We calculated the volume per atom, density and effective electron mass of 9 crystals of four elements with PBEsol as implemented in VASP, and the values are collected in the table. Unlike the other columns, the mean atomic mass was derived from the chemical formula rather than from the calculations.

| crystal | structure | volume per atom (Å³) | mean atomic mass (u) | density (g/cm³) | electron mass (mₑ) |
|---|---|---|---|---|---|
| Sc2SiGeO7 | C2/m | 11.96 | 27.51 | 3.82 | 2.01 |
| K2Ca2BrCl5 | Cmmm | 31.02 | 41.55 | 2.22 | 0.44 |
| Sn4TeSeS6 | C2 | 29.29 | 72.81 | 4.13 | 0.25 |
| Li2TiGeO5 | P4/nmm | 10.72 | 23.82 | 3.69 | 2.40 |
| YSc3In2N6 | Pmm2 | 12.20 | 44.79 | 6.10 | 0.39 |
| YGe3H3O6 | R3m | 14.04 | 31.22 | 3.69 | 0.78 |
| LiAgCO3 | P2_1/c | 11.77 | 29.14 | 4.11 | 1.07 |
| YSc2AlN4 | I-4m2 | 11.49 | 32.73 | 4.73 | 0.20 |
| KScTi2O6 | P4/mmm | 11.26 | 27.58 | 4.07 | 0.65 |

The volume per atom was largest for K2Ca2BrCl5 (31.02 Å³) and smallest for Li2TiGeO5 (10.72 Å³). Crystals with a larger volume per atom generally had a higher mean atomic mass, although the trend was not strict. An exception was Sc2SiGeO7, whose volume per atom of 11.96 Å³ exceeded the 11.49 Å³ of YSc2AlN4, while its mean atomic mass of 27.51 u was lower than the 32.73 u of YSc2AlN4. A mean volume per atom of 11.95 Å³ was found for the 5 crystals that contain oxygen, against 21.00 Å³ for the others.